Table below has 8 antimony-doped crystals. Columns: change in volume per atom and distance to the site's neighbours. All values calculated with PET-MAD-S 1.6 in UPET.

\begin{tabular}{lrrrr}
\hline
crystal & crystal structure & defect & change in volume (\%) & mean distance to neighbours (Å) \\
\hline
Ge2Sn3 & Cm & Sb-doped, cell of 30 atoms & 0.3 & 3.16 \\
CdPb3Te4 & R-3m & Sb-doped, cell of 32 atoms & 0.7 & 3.13 \\
Au5Sn & R32 & Sb-doped, cell of 24 atoms & 1.8 & 3.05 \\
Ru & hcp & Sb-doped, cell of 36 atoms & 1.4 & 2.75 \\
Si3GeSn4 & R3m & Sb-doped, +1\% biaxial strain in the (0001) plane, cell of 32 atoms & 0.8 & 2.71 \\
Ge & P6\_3/mmc & Sb-doped, cell of 32 atoms & 2.2 & 2.63 \\
Ga2AsN & P-4m2 & Sb-doped, cell of 32 atoms & 5.8 & 2.59 \\
MgZnO2 & P3m1 & Sb-doped, cell of 32 atoms & 2.9 & 2.16 \\
\hline
\end{tabular}

Sb-doped Ga2AsN has the largest change in volume per atom in the table, 5.8 %. Sb-doped Ge2Sn3 has the smallest, 0.3 %. Where the distance to the site's neighbours is larger, the change in volume per atom is mostly smaller. Not all pairs follow. For Sb-doped Au5Sn, distance to the site's neighbours is 3.05 Å and change in volume per atom is 1.8 %. For Sb-doped Si3GeSn4, distance to the site's neighbours is 2.71 Å and change in volume per atom is 0.8 %. So the larger distance to the site's neighbours comes with the larger change in volume per atom here. Split the table. The 3 crystals that contain tin have a mean change in volume per atom of 1.0 %. The remaining ones have 2.6 %.